Calculated band gap and surface energy of films with (11-20) faces

I calculated the band gap and surface energy of 8 films with (11-20) faces with PBEsol, using the unnamed plane-wave code, and the values are collected below.

| crystal | crystal structure | film | band gap (eV) | surface energy (J/m²) |
|---|---|---|---|---|
| In3P2N(11-20) | P3m1 | 3.9 Å | 1.64 | 0.48 |
| Ga3As2P(11-20) | P3m1 | 3.9 Å | 1.60 | 0.59 |
| Pb5Te2Se2S(11-20) | R3m | 6.6 Å | 0.51 | 0.49 |
| ScGaIn2N4(11-20) | R-3m | 4.8 Å | 0.00 | 2.08 |
| ThHg2(11-20) | P6_3/mmc | 4.8 Å | 0.00 | 1.05 |
| Ni6Pt(11-20) | R-3m | 3.8 Å | 0.00 | 2.47 |
| In2AgAuO4(11-20) | P-6m2 | 8.2 Å | 0.00 | 0.94 |
| WN(11-20) | WC type | 5.7 Å | 0.00 | 2.03 |

As a tendency, the crystals whose surface energy is higher have a smaller band gap. One exception is Ga3As2P(11-20): its surface energy is higher than that of Pb5Te2Se2S(11-20) (0.59 J/m² against 0.49 J/m²), yet its band gap is larger (1.60 eV against 0.51 eV). The highest surface energy I found is that of Ni6Pt(11-20) (2.47 J/m²). The lowest surface energy is that of In3P2N(11-20) (0.48 J/m²).